Calculations with PBE in CP2K give the density and band gap of the 8 crystals that contain scandium listed in the table below. The mean atomic mass needs no calculation of this kind, since the formula determines it.

| crystal | structure | mean atomic mass (u) | density (g/cm³) | band gap (eV) |
|---|---|---|---|---|
| Sc2AlGaIn2N6 | Cm | 41.69 | 4.99 | 1.714 |
| ScHf | Cmmm | 111.72 | 7.95 | 0.000 |
| Sc2GaBi3 | P-6m2 | 131.10 | 7.51 | 0.000 |
| Sc2Si2O7 | C2/m | 23.46 | 3.31 | 4.274 |
| Sc2ZrAs2S2 | Pmmm | 56.44 | 4.37 | 0.000 |
| NaScSn2O6 | C2/m | 40.14 | 4.49 | 1.813 |
| ScGaInN3 | Pm | 45.25 | 5.27 | 0.966 |
| MgSc2Tl | Heusler | 79.65 | 5.75 | 0.000 |

Crystals with a higher density tend to have a higher mean atomic mass as well, though the rule is not without exceptions. Sc2AlGaIn2N6 is an exception: its density is higher than that of Sc2ZrAs2S2 (4.99 g/cm³ against 4.37 g/cm³), yet its mean atomic mass is lower, 41.69 u against 56.44 u. The atoms of Sc2ZrAs2S2 are heavier than those of Sc2AlGaIn2N6, yet Sc2ZrAs2S2 is less dense. The explanation is that each atom takes up more room, 21.46 Å³ against 13.87 Å³, and since density is mean atomic mass over volume per atom, the volume wins. The density spans a range from 3.31 g/cm³ for Sc2Si2O7 up to 7.95 g/cm³ for ScHf. The densities here are likely slightly too low, since PBE usually gives volumes slightly larger than measured.